# Films that contain chlorine: calculated electron affinity, ionisation energy and minimum direct gap

Here you find 6 films that contain chlorine with their electron affinity, ionisation energy and minimum direct gap, each calculated with PBEsol+D3(BJ) in GPAW 26.7.0. All calculations use geometries relaxed beforehand with PBE.

```
crystal	crystal structure	film	electron affinity (eV)	ionisation energy (eV)	minimum direct gap (eV)
BaPbCl4(110)	–	10 Å, Pb at the surface	3.36	6.8	3.697
BaCaCl4(110)	–	10 Å, Ca at the surface	2.22	6.6	4.343
BaSrCl4(110)	–	10 Å, Sr at the surface	1.87	6.4	4.530
BaCl2(110)	–	10 Å, Ba at the surface	1.46	6.2	4.783
BiSeCl(010)	Pnma	6.2 Å	4.00	5.5	1.473
LiCuCl2(11-20)	P3m1	5.8 Å	2.43	4.7	2.365
```

BiSeCl(010) has the largest electron affinity in the table, 4.00 eV, and BaCl2(110) has the smallest, 1.46 eV. In general, a larger minimum direct gap goes with a smaller electron affinity in this table. BaPbCl4(110) and LiCuCl2(11-20) go against the tendency. The minimum direct gap of BaPbCl4(110) is larger (3.697 eV, compared with 2.365 eV), and still its electron affinity is larger: 3.36 eV compared with 2.43 eV.